## Table: mean nearest-neighbour distance and formation energy for crystals of space group I4/mmm

Here we collect 15 crystals of space group I4/mmm and their mean nearest-neighbour distance and formation energy. Every value was calculated with PET-OMat-S, using UPET 0.3.1.

```
crystal   mean nearest-neighbour distance (Å)  formation energy (eV/atom)
HfCr2CN2                                 2.05                     −0.5625
Hf3Ti2N5                                 2.20                     −1.7864
NiSi2                                    2.34                      0.0062
Fe2Ni3                                   2.44                      0.0159
Fe4CoNi3                                 2.51                     −0.0305
Co2W                                     2.54                      0.1286
Al2CoIr                                  2.55                     −0.7773
LaRh2Ge2                                 2.64                     −0.9068
IrRu4                                    2.68                      0.0553
LaPd2Ge2                                 2.71                     −0.8553
NbGa3                                    2.71                     −0.2921
ThSi2                                    2.73                     −0.2679
Al3Au                                    2.85                     −0.1062
InAu3                                    2.92                     −0.1331
Pb3Se2S                                  3.04                     −0.5549
```

The mean nearest-neighbour distance and the formation energy show no obvious trend against each other in this set. The formation energy ranges from −1.7864 eV/atom for Hf3Ti2N5 up to 0.1286 eV/atom for Co2W. With a mean nearest-neighbour distance of 2.68 Å for IrRu4 and 2.71 Å for LaPd2Ge2, the two are almost equal there, yet the formation energy is 0.0553 eV/atom against −0.8553 eV/atom.